# Crystals that contain manganese: mean nearest-neighbour distance, density and net spin moment per atom

SIESTA 5.4.2 calculations with vdW-DF-cx gave the mean nearest-neighbour distance, density and net spin moment per atom of the 10 crystals that contain manganese set out in the table. The column of mean atomic mass comes from the chemical formula, not from the calculations.

| crystal | structure | mean nearest-neighbour distance (Å) | density (g/cm³) | mean atomic mass (u) | net moment per atom (μB) |
|---|---|---|---|---|---|
| Mn3TlAuO8 | Cm | 1.928 | 7.632 | 53.4 | 0.6 |
| MnNiP2S6 | C2 | 2.154 | 3.228 | 36.8 | 0.3 |
| Ba2MnWO6 | Fm-3m | 2.155 | 7.354 | 60.9 | 0.5 |
| HfMnBr2O2 | Pmm2 | 2.254 | 5.836 | 70.9 | 0.0 |
| MnSnBr2O2 | Pmm2 | 2.291 | 5.014 | 60.9 | 0.0 |
| Mn2SbCl | P4mm | 2.485 | 5.083 | 66.8 | 0.0 |
| Mn2BiCl | P4mm | 2.515 | 6.539 | 88.6 | 0.0 |
| MnNiSb | half-Heusler | 2.538 | 7.765 | 78.5 | 1.3 |
| MnAuSb | half-Heusler | 2.778 | 9.397 | 124.6 | 1.5 |
| MnTe | R-3m | 2.857 | 6.496 | 91.3 | 0.0 |

Density hardly separates Mn3TlAuO8 from MnNiSb (7.632 g/cm³ and 7.765 g/cm³), whereas net spin moment per atom does so clearly (0.6 μB and 1.3 μB). On the whole, crystals with a higher density also have a larger net spin moment per atom. The tendency is not without exceptions.

Compare HfMnBr2O2 and MnNiP2S6. Although HfMnBr2O2 has the higher density (5.836 g/cm³, with 3.228 g/cm³ for MnNiP2S6), its net spin moment per atom is smaller, at 0.0 μB against 0.3 μB. Averaged over the 3 crystals that contain antimony, the net spin moment per atom is 0.9 μB. For the remainder the average is 0.2 μB.